Crystals that contain tungsten, computed band gaps

Calculated band gaps for 12 crystals that contain tungsten follow. Method: vdW-DF-cx, program: SIESTA 5.4.2. Before this step, each structure was relaxed with PBE+D3(BJ). Atomic masses were taken from the formulas. They are not calculation output.

\begin{tabular}{lrr}
\hline
crystal & band gap (eV) & mean atomic mass (u) \\
\hline
WSe2 (R3m) & 0.930 & 113.93 \\
W2SeS3 (Pm) & 0.835 & 90.47 \\
WMoSe4 (Pmma) & 0.761 & 99.28 \\
WMo3Se4S4 (Pm) & 0.736 & 76.32 \\
W2Mo2SeS7 (P3m1) & 0.734 & 71.91 \\
WMo3Te2Se3S3 (Pm) & 0.611 & 88.33 \\
WMoSe2S2 (P3m1) & 0.194 & 83.64 \\
WMoTe2S2 (Pm) & 0.000 & 99.85 \\
Ta2W2Se3S5 (P3m1) & 0.000 & 93.90 \\
NbWTe2Se2 (P3m1) & 0.000 & 114.98 \\
Ta2WS6 (Cm) & 0.000 & 82.01 \\
NbWS4 (Cm) & 0.000 & 67.50 \\
\hline
\end{tabular}

The table gives no clear connection between band gap and mean atomic mass. Averaged over the 9 crystals that contain selenium, band gap is 0.533 eV. Over the remaining crystals it is 0.000 eV.